Crystals of space group P3m1 that contain carbon: density of states near the Fermi level, formation energy and volume per atom

Calculated values (rev-vdW-DF2, VASP 6.6.1) of the density of states near the Fermi level, formation energy and volume per atom are listed for 7 crystals of space group P3m1 that contain carbon. The column of mean atomic mass is derived from the formula alone.

| crystal | DOS within 0.2 eV of the Fermi level (states/eV per atom) | mean atomic mass (u) | formation energy (eV/atom) | volume per atom (Å³) |
|---|---|---|---|---|
| TaSi3C4 | 0.310 | 39.2 | -0.0841 | 11.381 |
| Si4Ge2SnC3 | 0.220 | 41.2 | 0.1019 | 14.925 |
| Si3GePb2C4 | 0.155 | 61.9 | 0.3259 | 15.129 |
| Si3Sn2Pb2C3 | 0.323 | 77.2 | 0.3646 | 18.770 |
| Pb3SeC | 0.392 | 142.5 | 0.4766 | 25.397 |
| PtSnPbC | 0.495 | 133.3 | 0.6058 | 21.222 |
| Ge2Sn2Pb3C3 | 0.228 | 104.0 | 0.9454 | 22.582 |

Range of the volume per atom: from 11.381 Å³ for TaSi3C4 to 25.397 Å³ for Pb3SeC. The mean atomic mass tends to be higher where the volume per atom is larger.

Counterexample: Ge2Sn2Pb3C3 and PtSnPbC. Volume per atom: 22.582 Å³ and 21.222 Å³. Mean atomic mass: 104.0 u and 133.3 u. So Ge2Sn2Pb3C3 has the larger volume per atom and yet the lower mean atomic mass. The 4 crystals that contain silicon have a mean volume per atom of 15.051 Å³, the others one of 23.067 Å³.